## Table: net spin moment per atom, density of states near the Fermi level and work function of films with (110) faces

Below are 11 films with (110) faces. Their net spin moment per atom, density of states near the Fermi level and work function come from calculations with r2SCAN, run in VASP. Before these calculations, each structure had been relaxed with PBE.

| crystal | crystal structure | film | net moment per atom (μB) | DOS within 0.2 eV of the Fermi level (states/eV per atom) | work function (eV) |
|---|---|---|---|---|---|
| MnNiAs(110) | half-Heusler | 6.0 Å | 1.349 | 0.398 | 4.49 |
| CrAu4(110) | I4/m | 4.6 Å | 0.831 | 0.413 | 5.13 |
| MnNi(110) | CsCl type | 10.3 Å | 2.342 | 0.555 | 4.55 |
| MnCoPd2(110) | Pmmm | 6.7 Å | 1.745 | 0.567 | 4.57 |
| MnGa(110) | P4/mmm | 5.8 Å | 1.783 | 0.571 | 4.49 |
| MnPtSb(110) | half-Heusler | 4.4 Å | 1.426 | 0.696 | 4.49 |
| AlFe3(110) | – | 8 Å, Fe at the surface | 1.946 | 0.777 | 4.73 |
| FeCoNi2(110) | Pmm2 | 4.1 Å | 1.608 | 0.826 | 4.89 |
| FeNi2Pt(110) | Pmmm | 6.4 Å | 1.255 | 0.827 | 5.07 |
| CoNiPt2(110) | Pmmm | 4.4 Å | 1.031 | 1.047 | 5.24 |
| SmCd(110) | CsCl type | 5.5 Å | 3.177 | 1.956 | 3.06 |

CoNiPt2(110) has the largest work function in the table, 5.24 eV. At the other end, SmCd(110) has the smallest work function, 3.06 eV. On the whole, a larger net spin moment per atom goes with a smaller work function in this table. A few crystals may not follow this. AlFe3(110) and MnNiAs(110) go against this tendency. AlFe3(110) has the larger net spin moment per atom of the two (1.946 μB and 1.349 μB), but its work function of 4.73 eV is larger than that of MnNiAs(110), which is 4.49 eV.